I calculated the mean nearest-neighbour distance and transverse speed of sound for 15 crystals that contain molybdenum with SevenNet-l3i5, using SevenNet 0.13.0, and put the results in the table below.

| crystal | mean nearest-neighbour distance (Å) | transverse speed of sound (km/s) |
|---|---|---|
| NbMo3 (Fm-3m) | 2.78 | 1.865 |
| TaNbMo2 (P2/m) | 2.77 | 1.978 |
| AlMo3 (Fm-3m) | 2.72 | 2.024 |
| MoSiGe (F222) | 2.57 | 2.900 |
| W2MoSi6 (C222) | 2.56 | 2.985 |
| RuMoSi (half-Heusler) | 2.50 | 1.690 |
| NbIr2MoSi2 (Pmc2_1) | 2.47 | 2.331 |
| MoP2 (Cmc2_1) | 2.28 | 3.245 |
| TiMoN2 (Pmm2) | 2.16 | 3.873 |
| CrFeCoMo3B4 (Pm) | 2.08 | 3.698 |
| Ta2MoCN2 (Amm2) | 2.06 | 2.477 |
| Cr3FeCoMoB4 (Pm) | 2.04 | 4.178 |
| Ga3WMo2O12 (C2/m) | 1.95 | 3.432 |
| MoSiC2 (P6_3mc) | 1.92 | 3.467 |
| ReMoO6 (P4/nmm) | 1.84 | 3.607 |

At the top end for transverse speed of sound is Cr3FeCoMoB4 with 4.178 km/s. At the bottom is RuMoSi with 1.690 km/s. There is a general tendency for the mean nearest-neighbour distance to be smaller where the transverse speed of sound is higher, with some exceptions. One exception is TiMoN2 compared with Ga3WMo2O12: the transverse speed of sound of TiMoN2 is higher (3.873 km/s against 3.432 km/s), but its mean nearest-neighbour distance is larger, at 2.16 Å against 1.95 Å.